### Elastic constant C11 and Young's modulus for crystals of three elements

Below are elastic constant C11 and Young's modulus for 10 crystals of three elements. The values were computed with LDA, using SIESTA 5.4.2.

| crystal | C11 (GPa) | Young's modulus (GPa) |
|---|---|---|
| LiNbO3 (R3c) | 220.07 | 191.31 |
| HfMoN2 (P-3m1) | 524.26 | 528.03 |
| YPtBi (half-Heusler) | 170.14 | 125.19 |
| Rb3TaO8 (I-42m) | 104.08 | 52.90 |
| BaMg2Bi2 (P-3m1) | 73.95 | 61.54 |
| VFeSb (half-Heusler) | 345.88 | 203.20 |
| SrHfCu10 (P6/mmm) | 222.14 | 151.44 |
| Ge2Sn3C (I-4m2) | 118.28 | 92.30 |
| LiInO2 (P4/nmm) | 174.00 | 118.84 |
| InAlN2 (P3m1) | 263.60 | 197.67 |

As a tendency, Young's modulus is higher in crystals whose elastic constant C11 is higher. One exception: Rb3TaO8, with elastic constant C11 104.08 GPa, has a Young's modulus of 52.90 GPa, while BaMg2Bi2, with elastic constant C11 73.95 GPa, has 61.54 GPa. So Rb3TaO8 has the higher elastic constant C11 but its Young's modulus is lower. Young's modulus: maximum 528.03 GPa (HfMoN2), minimum 52.90 GPa (Rb3TaO8).